**Overview of maximum atomic spin moment, band gap on the k-point mesh, volume per atom and formation energy in crystals of space group Cmc2_1**

For 11 crystals of space group Cmc2_1, the maximum atomic spin moment, band gap on the k-point mesh, volume per atom and formation energy were calculated with PBE+U in VASP 6.6.1. The results are given below. Gaps under 0.1 eV are given as zero.

```
crystal     max. spin moment of an atom (μB)  gap on the k-point mesh (eV)  volume per atom (Å³)  formation energy (eV/atom)
Sr2NbVO7                                0.00                          2.01                 13.76                      −3.060
Ba2CaV2O7                               0.98                          1.18                 13.82                      −2.923
Li2Cr3WO8                               2.93                          2.27                 10.56                      −2.345
Li2VMn3O8                               3.85                          0.57                 10.32                      −2.180
BaMn4InO7                               4.46                          0.00                 14.55                      −2.095
VCoO3F                                  3.02                          1.09                 11.10                      −2.040
LaCo2Bi2O7                              2.44                          0.00                 13.75                      −1.962
Co2Bi3O7                                2.48                          0.00                 13.64                      −1.433
EuGdMgP2                                7.04                          0.00                 24.24                      −1.012
Eu2CdAs2                                6.74                          0.24                 28.69                      −0.962
Gd2TlP2                                 7.06                          0.00                 24.45                      −0.811
```

Ranked by formation energy, the crystals largely fall in the reverse order in band gap on the k-point mesh, but the match is not exact. Eu2CdAs2 is an exception to this: its formation energy is higher than that of BaMn4InO7 (−0.962 eV/atom against −2.095 eV/atom), yet its band gap on the k-point mesh is larger (0.24 eV against 0.00 eV).